## Calculated maximum gap near the Fermi level and maximum atomic spin moment of point defects in crystals that contain magnesium

Here we have 14 point defects in crystals that contain magnesium. For each one, the maximum gap near the Fermi level and maximum atomic spin moment were calculated with HSEsol in VASP. All structures had already been relaxed with r2SCAN. The values here were calculated on those structures.

| crystal | crystal structure | defect | max. gap near the Fermi level (eV) | max. spin moment of an atom (μB) |
|---|---|---|---|---|
| MgHgTeSe | R3m | Mg-on-Te antisite, cell of 28 atoms | 0.9 | 0.1 |
| RbMgBO3 | P6_3/mmc | Mg vacancy, cell of 35 atoms | 5.4 | 0.1 |
| MgCdTe2 | P3m1 | Sb-doped, cell of 36 atoms | 1.4 | 0.2 |
| MgZnSiO4 | Imma | Zn vacancy, cell of 27 atoms | 3.5 | 0.2 |
| MgZnCd4Se6 | Cm | Cd vacancy (site 4 of 4), cell of 35 atoms | 1.4 | 0.3 |
| MgTe | wurtzite | Mg vacancy, cell of 35 atoms | 2.5 | 0.3 |
| MgZnSe2 | P3m1 | 5.56% Sb | 1.2 | 0.3 |
| Mg3ZnO4 | P3m1 | Au-doped, cell of 32 atoms | 1.7 | 0.3 |
| MgZnO2 | Pmc2_1 | Ag-doped, cell of 32 atoms | 1.8 | 0.4 |
| MgScGaO4 | Imma | Mg vacancy, cell of 27 atoms | 2.5 | 0.4 |
| Mg4CdO5 | I-4m2 | 10% N | 1.8 | 0.5 |
| Mg2ZnO3 | P-3m1 | 16.7% N | 2.3 | 0.6 |
| MgZn3O4 | P3m1 | 16.7% Ag | 0.6 | 0.6 |
| MgRhF6 | R-3 | Bi-doped, cell of 32 atoms | 1.8 | 0.8 |

In the table, the Mg vacancy in RbMgBO3 has the largest maximum gap near the Fermi level. That value is 5.4 eV. At the other end sits MgZn3O4 with 16.7% Ag, with 0.6 eV. Now compare the maximum atomic spin moment with the maximum gap near the Fermi level. In this table there is no clear relation between them. Take the 3 crystals that contain selenium as one group. Their maximum gap near the Fermi level averages 1.2 eV. Everything else averages 2.3 eV.